# Films with (100) faces that contain indium compared by surface energy, mean nearest-neighbour distance and work function

Calculations with PBEsol in GPAW give the surface energy, mean nearest-neighbour distance and work function of the 10 films with (100) faces that contain indium collected in the table.

| crystal | crystal structure | film | surface energy (J/m²) | mean nearest-neighbour distance (Å) | work function (eV) |
|---|---|---|---|---|---|
| Na3In(100) | I4/mmm | 9.7 Å | 0.33 | 3.24 | 2.80 |
| Lu2InPd2(100) | P4/mbm | 7.6 Å | 1.49 | 2.79 | 3.45 |
| ScInN2(100) | C2/m | 14.5 Å | 2.19 | 2.20 | 3.99 |
| In(100) | I4/mmm | 13.4 Å | 0.55 | 3.22 | 4.01 |
| In4Au(100) | C2/m | 9.1 Å | 0.50 | 2.84 | 4.13 |
| GaIn4Te5(100) | C2/m | 6.2 Å | 0.38 | 2.89 | 4.16 |
| AlIn4SbP4(100) | I-4 | 4.7 Å | 0.95 | 2.49 | 4.25 |
| InCuAg2(100) | I-4m2 | 4.0 Å | 1.01 | 2.69 | 4.28 |
| AlIn4As3P2(100) | C2 | 4.7 Å | 0.94 | 2.52 | 4.30 |
| AlInBAs3(100) | Imm2 | 5.7 Å | 0.70 | 2.31 | 4.65 |

There is a tendency for surface energy and mean nearest-neighbour distance to run in opposite directions: a higher surface energy generally comes with a smaller mean nearest-neighbour distance. Not every pair fits, however. For Lu2InPd2(100) and AlInBAs3(100) the surface energy is 1.49 J/m² and 0.70 J/m², and the mean nearest-neighbour distance is 2.79 Å and 2.31 Å, so the higher surface energy here goes with the larger mean nearest-neighbour distance. No crystal in the table exceeds ScInN2(100) in surface energy, which reaches 2.19 J/m² there, and none falls below Na3In(100), at 0.33 J/m².